**Table of volume per atom and minimum direct gap for crystals of space group Cm that contain oxygen**

This table contains calculated volume per atom and minimum direct gap for 17 crystals of space group Cm that contain oxygen. Method: PBEsol. Program: Quantum ESPRESSO.

```
crystal     volume per atom (Å³)  minimum direct gap (eV)
La3Al3N2O6                 14.95                      2.5
Zr2TiGeO8                  13.08                      3.6
Zn2MoSiO7                  11.99                      2.3
MgZn2O3                    11.83                      1.4
Li4VInO6                   11.50                      2.6
Sc3InO6                    12.18                      3.7
CdH2O2                      9.82                      1.6
Al2SiGeO7                  10.52                      3.7
InBiO3                     15.91                      2.8
Nb2B2SO7                   10.02                      1.2
Y2HfSiO7                   14.40                      4.8
LaYSc2O6                   13.03                      3.4
Ta3VN4O4                   12.87                      1.4
MgZn3O4                    11.82                      1.3
NaLi7O4                     8.89                      4.3
LaY3O6                     13.96                      4.2
Tl3Cu5O4                   16.79                      0.4
```

No clear relation between minimum direct gap and volume per atom is seen in this table. Of all entries, Y2HfSiO7 has the largest minimum direct gap, 4.8 eV, and Tl3Cu5O4 the smallest minimum direct gap, 0.4 eV.